### Calculated maximum atomic spin moment, gap between filled and empty levels, change in volume per atom and distance to the site's neighbours for point defects in crystals that contain chlorine

Listed are 10 point defects in crystals that contain chlorine with their maximum atomic spin moment, gap between filled and empty levels, change in volume per atom and distance to the site's neighbours, as calculated with rev-vdW-DF2 in VASP 6.6.1.

<table>
<tr><th>crystal</th><th>crystal structure</th><th>defect</th><th>max. spin moment of an atom (μB)</th><th>gap between filled and empty levels (eV)</th><th>change in volume (%)</th><th>mean distance to neighbours (Å)</th></tr>
<tr><td>NiCl2</td><td>R-3m</td><td>7.14% Se, −2% biaxial strain in the (0001) plane</td><td>1.4</td><td>0.000</td><td>-0.289</td><td>2.38</td></tr>
<tr><td>CrCl3</td><td>R-3</td><td>Pt-doped, cell of 32 atoms</td><td>2.9</td><td>0.000</td><td>0.732</td><td>2.42</td></tr>
<tr><td>BeCl2</td><td>Ibam</td><td>5% Te</td><td>0.5</td><td>0.823</td><td>3.813</td><td>2.42</td></tr>
<tr><td>SbI3Cl8</td><td>P-1</td><td>11.1% Se</td><td>0.2</td><td>0.091</td><td>1.525</td><td>2.52</td></tr>
<tr><td>MgZnCl4</td><td>P-4m2</td><td>12.5% Se</td><td>0.5</td><td>0.663</td><td>2.524</td><td>2.41</td></tr>
<tr><td>Ag2ReCl6</td><td>R-3</td><td>25% Cd</td><td>2.0</td><td>0.000</td><td>0.298</td><td>2.59</td></tr>
<tr><td>NbCl3O</td><td>P-42_1m</td><td>25% N</td><td>0.6</td><td>0.000</td><td>0.067</td><td>1.97</td></tr>
<tr><td>AlClO</td><td>Pmmn</td><td>N-doped, cell of 24 atoms</td><td>0.5</td><td>0.692</td><td>0.747</td><td>1.96</td></tr>
<tr><td>SnCl2</td><td>Pnma</td><td>12.5% Al</td><td>0.2</td><td>0.335</td><td>0.510</td><td>2.79</td></tr>
<tr><td>Bi2BrClO2</td><td>P4mm</td><td>Pb-doped, cell of 24 atoms</td><td>0.2</td><td>0.000</td><td>0.646</td><td>2.41</td></tr>
</table>

The change in volume per atom and the gap between filled and empty levels largely follow each other: a larger change in volume per atom usually comes with a larger gap between filled and empty levels. Pt-doped CrCl3 departs from this. Its change in volume per atom is larger than that of SnCl2 with 12.5% Al (0.732 % against 0.510 %), yet its gap between filled and empty levels is smaller (0.000 eV against 0.335 eV). The change in volume per atom ranges from -0.289 % for NiCl2 with 7.14% Se to 3.813 % for BeCl2 with 5% Te.